**Crystals with the rock-salt structure: density and volume per atom**

The table holds calculated density and volume per atom for 7 crystals with the rock-salt structure. The method was r2SCAN-L, and the program was VASP 6.6.1. Unlike the other values, the mean atomic mass follows directly from the formula.

| crystal | density (g/cm³) | volume per atom (Å³) | mean atomic mass (u) |
|---|---|---|---|
| CaO | 3.383 | 13.8 | 28 |
| AlS | 2.870 | 17.1 | 30 |
| ZnO | 6.806 | 9.9 | 41 |
| ZrN | 7.220 | 12.1 | 53 |
| YSb | 5.891 | 29.7 | 105 |
| PdTe | 8.855 | 21.9 | 117 |
| TaGe | 11.653 | 18.1 | 127 |

The density and the mean atomic mass mostly rise together. A crystal with a higher density usually has a higher mean atomic mass. The trend fails for CaO and AlS. Their density values are 3.383 g/cm³ and 2.870 g/cm³. Their mean atomic mass values are 28 u and 30 u. The mean atomic mass of CaO is lower, although its density is higher. AlS has heavier atoms than CaO, yet it is less dense. The reason is the volume per atom, which is 17.1 Å³ for AlS and 13.8 Å³ for CaO. Since density is mean atomic mass divided by this volume, the extra room decides the result. The density ranges from 2.870 g/cm³ for AlS to 11.653 g/cm³ for TaGe.